## Computed volume per atom, elastic constant C44 and elastic constant C11 for a set of crystals of space group R3m

For 9 crystals of space group R3m, the volume per atom, elastic constant C44 and elastic constant C11 were calculated with GFN1-xTB in tblite and are given in the table.

\begin{tabular}{lrrr}
\hline
crystal & volume per atom (Å³) & C44 (GPa) & C11 (GPa) \\
\hline
GeSnC8 & 8.4 & 59 & 524.1 \\
B4P3N & 10.5 & 133 & 353.9 \\
Ga6BiPO14 & 12.5 & 23 & 156.8 \\
Al8As5P3 & 21.5 & 27 & 118.1 \\
Ge5Sn2C & 22.6 & 23 & 102.7 \\
Ga7As2P5 & 22.9 & 32 & 118.4 \\
Ga5As2P3 & 23.0 & 31 & 116.9 \\
Si3Sn & 24.1 & 28 & 117.6 \\
Si3Ge6Sn5 & 26.7 & 18 & 83.5 \\
\hline
\end{tabular}

Of all entries, Si3Ge6Sn5 has the largest volume per atom, at 26.7 Å³, and GeSnC8 the smallest, at 8.4 Å³. On the whole, as volume per atom rises, elastic constant C11 falls, with some departures. Compare Si3Sn with Ge5Sn2C: volume per atom 24.1 Å³ against 22.6 Å³, elastic constant C11 117.6 GPa against 102.7 GPa. The volume per atom of Si3Sn is larger, yet its elastic constant C11 is higher.